# Computed gap between filled and empty levels and maximum atomic spin moment of arsenic-doped crystals that contain selenium

For 11 arsenic-doped crystals that contain selenium, the gap between filled and empty levels and maximum atomic spin moment were computed with PBEsol in the unnamed code. The table shows them.

```
crystal     crystal structure                             defect  gap between filled and empty levels (eV)  max. spin moment of an atom (μB)
Sr5TeSe4                 I4/m         As-doped, cell of 40 atoms                                     0.000                              0.47
BaAl2Se2S2               Cccm         As-doped, cell of 28 atoms                                     0.131                              0.36
Mg2CdSe3                   Cc         As-doped, cell of 36 atoms                                     0.000                              0.33
Mg2SeS                  P-4m2         As-doped, cell of 32 atoms                                     0.000                              0.31
Na3SbSe4                I-43m         As-doped, cell of 32 atoms                                     0.000                              0.30
MgCdSeS                  Pmm2         As-doped, cell of 32 atoms                                     0.181                              0.30
In2Se3                      –  As-doped, sheet, cell of 30 atoms                                     0.191                              0.28
GeSnSeS3                   P1         As-doped, cell of 36 atoms                                     0.340                              0.27
PtSn3SeS7                 R3m         As-doped, cell of 48 atoms                                     0.022                              0.26
In2SeS                      –  As-doped, sheet, cell of 32 atoms                                     0.202                              0.21
Al2SeS                      –  As-doped, sheet, cell of 32 atoms                                     0.322                              0.20
```

Split the table by whether the crystals contain sulfur: the 7 that do average 0.171 eV in gap between filled and empty levels, the others 0.048 eV. The maximum atomic spin moment and the gap between filled and empty levels mostly run opposite: where the maximum atomic spin moment is larger, the gap between filled and empty levels tends to be smaller. An exception is As-doped BaAl2Se2S2: its maximum atomic spin moment is larger than that of As-doped Na3SbSe4 (0.36 μB against 0.30 μB), yet its gap between filled and empty levels is larger (0.131 eV against 0.000 eV).